Results for films with (100) faces that contain copper: surface energy and mean nearest-neighbour distance

The table lists the surface energy and mean nearest-neighbour distance of 15 films with (100) faces that contain copper, calculated with EAM in LAMMPS 22 Jul 2025.

| crystal | crystal structure | film | surface energy (J/m²) | mean nearest-neighbour distance (Å) |
|---|---|---|---|---|
| Cu5Au2(100) | C2/m | 4.4 Å | 1.710 | 2.48 |
| AlCu3(100) | Pmmn | 6.3 Å | 1.253 | 2.48 |
| AlCu(100) | C2/m | 11.0 Å | 1.610 | 2.48 |
| NiCu(100) | C2/m | 9.9 Å | 1.864 | 2.48 |
| Ni2Cu5(100) | C2/m | 11.9 Å | 2.543 | 2.49 |
| CoCu(100) | C2/m | 12.3 Å | 1.691 | 2.50 |
| Cu2Pt(100) | I4/mmm | 5.5 Å | 2.333 | 2.51 |
| Al4Cu3(100) | C2/m | 4.3 Å | 1.183 | 2.52 |
| CuAu(100) | Pmmn | 7.0 Å | 1.644 | 2.56 |
| NiCu2Ag(100) | I-4m2 | 7.4 Å | 1.345 | 2.57 |
| AlCu3Pt4(100) | I4/mmm | 7.9 Å | 2.277 | 2.59 |
| Al6Cu(100) | C2/m | 5.6 Å | 0.964 | 2.61 |
| Al2Cu(100) | C2/m | 8.0 Å | 1.381 | 2.62 |
| CuAu2Pt3(100) | C2/m | 12.7 Å | 1.878 | 2.66 |
| TiAl2Cu(100) | Imm2 | 6.8 Å | 1.360 | 2.71 |

In this set, knowing the surface energy gives no useful indication of the mean nearest-neighbour distance.